The table below covers 9 crystals that contain magnesium. Its columns give the density, volume per atom and band gap. None of these values was measured. They come from SCAN calculations in GPAW. The mean atomic mass is listed for comparison. It is worked out from the formula alone. Keep in mind that these calculations do not show whether every crystal here can be made. Some of them exist only on paper.

```
crystal          structure  mean atomic mass (u)  density (g/cm³)  volume per atom (Å³)  band gap (eV)
Mg2SeS               P-4m2                    40            2.724                  24.3           3.46
Mg8TeSeS6               Cm                    37            2.542                  24.2           2.45
Mg5Zn3TeSeS6            Cm                    45            3.250                  22.9           1.89
Mg2Si         antifluorite                    26            2.010                  21.1           0.44
Mg2Pt         antifluorite                    81            6.829                  19.8           0.00
MgAl               WC type                    26            2.216                  19.2           0.00
YMg2AsC               P4mm                    45            4.006                  18.6           0.00
MgZrTlIr             F-43m                   128           11.945                  17.8           0.86
MgZnO2              P4/mmm                    30            5.320                   9.5           2.27
```

Crystals with a higher density tend to have a higher mean atomic mass as well. Take MgZnO2 and Mg2SeS. The density of MgZnO2 is higher, 5.320 g/cm³ against 2.724 g/cm³. But its mean atomic mass is lower, 30 u against 40 u. The atoms of Mg2SeS are heavier, but Mg2SeS is the less dense of the two. They take up more room: 24.3 Å³ per atom, against 9.5 Å³ for MgZnO2. Density is mean atomic mass over volume per atom, so the extra room outweighs the extra mass.